**Calculated change in volume per atom, substitution energy and distance to the site's neighbours of beryllium-doped crystals**

The following table gives change in volume per atom, substitution energy and distance to the site's neighbours for 12 beryllium-doped crystals. The values were obtained with HSE06, as implemented in the unnamed code.

| crystal | crystal structure | defect | change in volume (%) | substitution energy (eV) | mean distance to neighbours (Å) |
|---|---|---|---|---|---|
| IrO2 | P4_2/mnm | Be-doped, cell of 24 atoms | −3.21 | −1.71 | 1.891 |
| Mg2CdSeS2 | Cmc2_1 | Be-doped, cell of 36 atoms | −2.42 | 1.27 | 2.206 |
| MgO2 | Pa-3 | Be-doped, cell of 48 atoms | −2.17 | 1.67 | 1.909 |
| ZnS | P6_3mc | Be-doped, cell of 32 atoms | −1.95 | −0.16 | 2.171 |
| ZnTe | zinc blende | Be-doped, cell of 32 atoms | −1.60 | 0.36 | 2.481 |
| Al | I4/mmm | Be-doped, cell of 36 atoms | −1.26 | 0.71 | 2.779 |
| Pt | fcc | Be-doped, cell of 36 atoms | −0.92 | −1.66 | 2.704 |
| Ru | hcp | Be-doped, cell of 36 atoms | −0.54 | 0.49 | 2.654 |
| SnS | Pnma | Be-doped, cell of 32 atoms | −0.04 | −0.56 | 2.033 |
| NiSi2 | fluorite | Be-doped, cell of 24 atoms | 0.52 | 2.27 | 2.330 |
| LiO | P6_3/mmc | Be-doped, cell of 32 atoms | 1.87 | −1.06 | 1.883 |
| SiO2 | P3_221 | Be-doped, cell of 27 atoms | 2.57 | 6.92 | 1.584 |

The substitution energy ranges from −1.71 eV for Be-doped IrO2 to 6.92 eV for Be-doped SiO2. For these crystals, the substitution energy and the change in volume per atom appear unrelated. Defect energies are for neutral defects, with atoms exchanged against the pure elements.